The density and mean nearest-neighbour distance below were calculated for 17 crystals of three elements with LDA, using SIESTA 5.4.2. Unlike the other columns, the mean atomic mass is taken from the formula.

| crystal | structure | mean atomic mass (u) | density (g/cm³) | mean nearest-neighbour distance (Å) |
|---|---|---|---|---|
| Ga2Ge2O5 | P-3m1 | 40.5 | 5.951 | 2.10 |
| ZrCoSb | half-Heusler | 90.6 | 8.411 | 2.59 |
| GePb2C | R3m | 124.8 | 8.377 | 2.42 |
| AlCuO2 | R-3m | 30.6 | 5.307 | 1.85 |
| YSc2N3 | P-3m1 | 36.8 | 5.124 | 2.27 |
| MgCr2S4 | spinel | 36.6 | 3.414 | 2.37 |
| TiZnI6 | R-3 | 109.3 | 5.800 | 2.73 |
| CrCdS2 | R3m | 57.1 | 4.431 | 2.37 |
| NiPt3Si4 | Pm | 94.5 | 11.249 | 2.36 |
| GePb8C7 | P3m1 | 113.4 | 9.497 | 2.32 |
| HfCdO3 | R3c | 67.8 | 9.163 | 2.06 |
| GaIn3N4 | Cm | 58.8 | 6.883 | 2.03 |
| ScAl5N6 | R32 | 22.0 | 3.618 | 1.91 |
| MgZnO2 | P4/mmm | 30.4 | 5.461 | 2.10 |
| AlCuPt | half-Heusler | 95.2 | 10.513 | 2.45 |
| TaNbC2 | R-3m | 74.5 | 11.434 | 2.21 |
| Ge6SnPb | P3m1 | 95.2 | 6.080 | 2.54 |

Mean atomic mass and mean nearest-neighbour distance mostly rise together: a higher mean atomic mass usually means a larger mean nearest-neighbour distance. Not all crystals follow this. GePb8C7 has a higher mean atomic mass than ZrCoSb (113.4 u against 90.6 u) but a smaller mean nearest-neighbour distance (2.32 Å against 2.59 Å). TiZnI6 tops the table in mean nearest-neighbour distance with 2.73 Å, while AlCuO2 is at the bottom with 1.85 Å.

Volumes from LDA tend to be slightly too small, which makes the densities slightly too high.